## Table of formation energy, band gap and density for crystals of space group Cm

This exercise uses calculated data for 16 crystals of space group Cm. The table gives formation energy, band gap and density, obtained with HSE06 in the unnamed plane-wave code. One column is not a calculated result. The mean atomic mass follows from the formula of each crystal.

| crystal | formation energy (eV/atom) | band gap (eV) | density (g/cm³) | mean atomic mass (u) |
|---|---|---|---|---|
| Mg2ZrTi3O10 | -3.19 | 4.73 | 3.899 | 27.7 |
| B2AsP | -0.28 | 1.72 | 4.222 | 31.9 |
| Cu2AgC3S3N3 | 0.14 | 3.31 | 2.885 | 34.1 |
| B4As3P | -0.19 | 1.71 | 4.756 | 37.4 |
| Al5Ga3As4N4 | -0.25 | 0.00 | 4.361 | 43.7 |
| Mg5CdSe6 | -1.30 | 3.17 | 3.656 | 59.0 |
| Al5Ga3Sb4As4 | -0.21 | 0.70 | 4.414 | 70.7 |
| ZnCd3Hg2O6 | -0.83 | 1.47 | 8.638 | 75.0 |
| Al5In3Sb4As4 | -0.19 | 0.72 | 4.577 | 79.1 |
| NbW2CN2 | -0.56 | 0.00 | 13.449 | 83.4 |
| Al2CoPd6 | -0.71 | 0.00 | 9.569 | 83.5 |
| Mg2Cd2Te3S | -0.90 | 1.97 | 4.543 | 86.0 |
| Cu4SiGeTe6 | -0.19 | 0.00 | 5.808 | 93.4 |
| InCdAgSe3 | -0.61 | 0.74 | 5.541 | 95.3 |
| MgCdTe2 | -0.82 | 2.33 | 4.712 | 98.0 |
| Al2GaCd3Bi3Te3 | -0.31 | 0.19 | 6.066 | 122.6 |

Compare any two crystals in the table. In most cases, the one with the larger band gap has the lower density. An example against the trend is ZnCd3Hg2O6 compared with Al5Ga3As4N4. With 1.47 eV against 0.00 eV, ZnCd3Hg2O6 has the larger band gap. Its density, however, is higher: 8.638 g/cm³ against 4.361 g/cm³. The density ranges from 2.885 g/cm³ for Cu2AgC3S3N3 to 13.449 g/cm³ for NbW2CN2. So NbW2CN2 has the highest value, and Cu2AgC3S3N3 has the lowest.